The gap between filled and empty levels, outward shift of the neighbours and maximum shift of a host atom shown for the following 12 sulfur vacancies were obtained by calculation, with PBE+D3(BJ) as the method and GPAW as the code.

```json
[
  {"crystal": "BiSCl", "crystal structure": "Pnma", "defect": "S vacancy, cell of 23 atoms", "gap between filled and empty levels (eV)": 1.54, "mean outward shift of neighbours (Å)": -0.2, "max. shift of a host atom (Å)": 0.5},
  {"crystal": "Al2SeS", "crystal structure": "P-6m2", "defect": "S vacancy, cell of 31 atoms", "gap between filled and empty levels (eV)": 0.75, "mean outward shift of neighbours (Å)": -0.2, "max. shift of a host atom (Å)": 0.2},
  {"crystal": "Ga2SeS", "crystal structure": "R3m", "defect": "S vacancy, cell of 51 atoms", "gap between filled and empty levels (eV)": 0.73, "mean outward shift of neighbours (Å)": -0.3, "max. shift of a host atom (Å)": 0.3},
  {"crystal": "Al4Se3S", "crystal structure": "P3m1", "defect": "S vacancy, cell of 31 atoms", "gap between filled and empty levels (eV)": 0.70, "mean outward shift of neighbours (Å)": -0.2, "max. shift of a host atom (Å)": 0.2},
  {"crystal": "ZrHfSn2S8", "crystal structure": "P3m1", "defect": "S vacancy (site 2 of 8), cell of 35 atoms", "gap between filled and empty levels (eV)": 0.64, "mean outward shift of neighbours (Å)": 0.0, "max. shift of a host atom (Å)": 0.7},
  {"crystal": "HfSnS4", "crystal structure": "P3m1", "defect": "S vacancy (site 1 of 4), cell of 23 atoms", "gap between filled and empty levels (eV)": 0.57, "mean outward shift of neighbours (Å)": 0.0, "max. shift of a host atom (Å)": 0.7},
  {"crystal": "W3MoS8", "crystal structure": "P-6m2", "defect": "S vacancy (site 2 of 4), cell of 47 atoms", "gap between filled and empty levels (eV)": 0.40, "mean outward shift of neighbours (Å)": 0.0, "max. shift of a host atom (Å)": 0.1},
  {"crystal": "WMo3Se5S3", "crystal structure": "P3m1", "defect": "S vacancy (site 1 of 3), cell of 35 atoms", "gap between filled and empty levels (eV)": 0.10, "mean outward shift of neighbours (Å)": 0.0, "max. shift of a host atom (Å)": 0.1},
  {"crystal": "MoS2", "crystal structure": "P6_3/mmc", "defect": "S vacancy, +2% biaxial strain in the (0001) plane, cell of 23 atoms", "gap between filled and empty levels (eV)": 0.04, "mean outward shift of neighbours (Å)": 0.0, "max. shift of a host atom (Å)": 0.0},
  {"crystal": "W2Mo2Se5S3", "crystal structure": "P3m1", "defect": "S vacancy (site 3 of 3), cell of 35 atoms", "gap between filled and empty levels (eV)": 0.03, "mean outward shift of neighbours (Å)": 0.0, "max. shift of a host atom (Å)": 0.1},
  {"crystal": "WMo3Se2S6", "crystal structure": "P3m1", "defect": "S vacancy (site 4 of 6), cell of 35 atoms", "gap between filled and empty levels (eV)": 0.00, "mean outward shift of neighbours (Å)": 0.0, "max. shift of a host atom (Å)": 0.1},
  {"crystal": "HfS2", "crystal structure": "CdI2 type", "defect": "S vacancy, +3% biaxial strain in the (0001) plane, cell of 26 atoms", "gap between filled and empty levels (eV)": 0.00, "mean outward shift of neighbours (Å)": 0.3, "max. shift of a host atom (Å)": 0.3}
]
```

On average, the gap between filled and empty levels is 0.11 eV for the 5 crystals that contain molybdenum, and 0.70 eV for the rest. In most cases, a crystal whose outward shift of the neighbours is larger has a smaller gap between filled and empty levels. Compare the S vacancy in BiSCl with the S vacancy in Ga2SeS: the outward shift of the neighbours is -0.2 Å for the S vacancy in BiSCl and -0.3 Å for the S vacancy in Ga2SeS, so the S vacancy in BiSCl has the larger outward shift of the neighbours. Its gap between filled and empty levels, however, is larger, 1.54 eV against 0.73 eV.